## Mean nearest-neighbour distance, refractive index and density of crystals of three elements

Calculations with PBE in VASP gave the mean nearest-neighbour distance, refractive index and density listed here for 6 crystals of three elements. No calculation is needed for the mean atomic mass, which follows from the formula.

```
crystal,structure,mean nearest-neighbour distance (Å),mean atomic mass (u),long-wavelength refractive index,density (g/cm³)
Li2HfF6,P-31m,2.025,34.04,1.5,4.974
Si3SnO8,P3,1.649,27.58,1.5,2.543
BaBe3O4,P-62c,1.744,28.55,1.8,4.270
YTaO4,I-4m2,2.028,55.64,2.1,6.162
K2AgP,Cmcm,2.916,54.26,2.5,3.100
NaRhO2,R-3m,2.167,39.47,2.6,5.876
```

At 2.916 Å, the mean nearest-neighbour distance of K2AgP is the largest in the table. The smallest is that of Si3SnO8, at 1.649 Å. Crystals with a higher refractive index mostly have a larger mean nearest-neighbour distance as well. BaBe3O4 departs from this pattern relative to Li2HfF6. Its refractive index is higher, 1.8 against 1.5, while its mean nearest-neighbour distance is smaller, 1.744 Å against 2.025 Å.